### Computed mean nearest-neighbour distance and density for a set of crystals of space group Cm

The table below lists the mean nearest-neighbour distance and density of 11 crystals of space group Cm, calculated with PET-OMat-S+D3(BJ) in UPET 0.3.1. The mean atomic mass given in the table is not a calculated quantity. It follows directly from the chemical formula. Whether all of these crystals can actually be made is not shown by calculations of this kind, and some of them exist only on paper.

| crystal | mean atomic mass (u) | mean nearest-neighbour distance (Å) | density (g/cm³) |
|---|---|---|---|
| Sc2AlGaO6 | 28.3 | 1.9027 | 4.23 |
| NaLiAlCoO4 | 22.5 | 1.9694 | 4.28 |
| Ba2SrTi3O9 | 43.3 | 2.0602 | 5.64 |
| Mo4Se3S5 | 65.1 | 2.4278 | 5.91 |
| W2MoSe2S4 | 83.3 | 2.4288 | 7.55 |
| Al8Te2Se3S3 | 50.3 | 2.4315 | 3.36 |
| Ga3InAs4 | 78.0 | 2.4829 | 5.32 |
| Ga4TeSe3 | 80.4 | 2.4877 | 5.16 |
| Cd5PbTeSe2S3 | 95.9 | 2.6124 | 5.43 |
| GeSnSb4Se8 | 93.6 | 2.7813 | 5.94 |
| Sc2BiSbTe2Se4 | 99.2 | 2.7949 | 6.23 |

- In the majority of cases, the crystals of higher mean atomic mass are also those of higher density.
- One departure from the trend concerns Ga4TeSe3 and Ba2SrTi3O9. With 80.4 u against 43.3 u, Ga4TeSe3 has the higher mean atomic mass, but its density (5.16 g/cm³) is lower than that of Ba2SrTi3O9 (5.64 g/cm³).
- The lower density of Ga4TeSe3 despite its heavier atoms is explained by the room they occupy: the volume per atom is 25.91 Å³, compared with 12.75 Å³ for Ba2SrTi3O9.
- The tendency is also not borne out by Al8Te2Se3S3 and NaLiAlCoO4. In this case the crystal with the higher mean atomic mass, Al8Te2Se3S3 at 50.3 u versus 22.5 u, has the lower density, 3.36 g/cm³ against 4.28 g/cm³.
- The heavier atoms of Al8Te2Se3S3 are offset by the volume they occupy, 24.83 Å³ per atom against 8.73 Å³ for NaLiAlCoO4. For this reason Al8Te2Se3S3 is the less dense crystal.
- The mean density is 3.96 g/cm³ for the 3 entries that contain aluminium and 5.90 g/cm³ for all other entries.